Computed minimum direct gap, volume per atom, effective electron mass and formation energy: crystals that contain lead

In the table, 12 crystals that contain lead are given with their minimum direct gap, volume per atom, effective electron mass and formation energy, which were obtained from r2SCAN+rVV10 calculations in the unnamed plane-wave code.

| crystal | structure | minimum direct gap (eV) | volume per atom (Å³) | electron mass (mₑ) | formation energy (eV/atom) |
|---|---|---|---|---|---|
| Pb2SeS | P4/nmm | 0.5 | 27.62 | 0.154 | -0.70 |
| BaSn2PbO6 | P4/mmm | 2.8 | 13.69 | 0.255 | -2.09 |
| ZrHf2Pb3O9 | P-3m1 | 2.9 | 14.10 | 0.287 | -2.76 |
| PbO | Pbcm | 2.7 | 19.21 | 0.340 | -1.27 |
| SnPbAs2 | R3m | 0.7 | 33.49 | 0.368 | 0.00 |
| MgCdPb2O4 | I4mm | 0.6 | 17.52 | 0.378 | -1.42 |
| SrSn2PbO6 | I-42m | 2.8 | 13.24 | 0.392 | -2.11 |
| Li2Nb2PbO7 | I4/mmm | 2.6 | 11.67 | 0.473 | -2.57 |
| ZnSiPbSe4 | I-4 | 1.7 | 28.40 | 0.572 | -0.50 |
| ZnPbF4 | Cmc2_1 | 5.4 | 13.60 | 0.843 | -2.61 |
| BaZr2PbO6 | P4/mmm | 3.9 | 14.51 | 0.872 | -3.19 |
| Ti3Pb2O8 | C2/m | 2.1 | 13.62 | 1.415 | -2.75 |

In general, the formation energy is lower where the minimum direct gap is larger. BaSn2PbO6 and Ti3Pb2O8 go against this. Although the minimum direct gap of BaSn2PbO6 (2.8 eV) is larger than that of Ti3Pb2O8 (2.1 eV), a higher formation energy is obtained for BaSn2PbO6: -2.09 eV/atom against -2.75 eV/atom. The highest formation energy in the table is found for SnPbAs2 (0.00 eV/atom), the lowest for BaZr2PbO6 (-3.19 eV/atom). The 8 crystals that contain oxygen have a mean formation energy of -2.27 eV/atom, the others one of -0.95 eV/atom.